Table below has 12 crystals of space group Fm-3m. Columns: volume per atom, band gap and formation energy. All values calculated with r2SCAN in VASP 6.6.1.

```
crystal,volume per atom (Å³),band gap (eV),formation energy (eV/atom)
Zr6AlSnC2,18.71,0.00,-0.6448
FeRu7,13.45,0.00,0.1542
Sr2ZrTiO6,13.08,2.91,-3.5466
Na2PtI6,38.35,0.43,-0.8156
Sr2TiSnO6,12.71,3.57,-2.9905
NaHf2BiO6,13.50,1.40,-2.7795
K2PdF6,15.24,2.63,-2.3358
Ba2ScTaO6,14.12,3.56,-3.5080
Ba2ScBiO6,14.80,2.30,-2.7129
WMoO6,13.72,0.49,-2.1400
K2WSnO6,12.71,3.35,-2.1926
TiSnBr6,40.01,1.50,-1.1433
```

Average band gap: 2.51 eV over the 7 crystals that contain oxygen, 0.91 eV over all others. Crystals with a larger band gap mostly have a lower formation energy. Not without exceptions. Not all pairs follow. For K2WSnO6, band gap is 3.35 eV and formation energy is −2.1926 eV/atom. For NaHf2BiO6, band gap is 1.40 eV and formation energy is −2.7795 eV/atom. So the larger band gap comes with the higher formation energy here.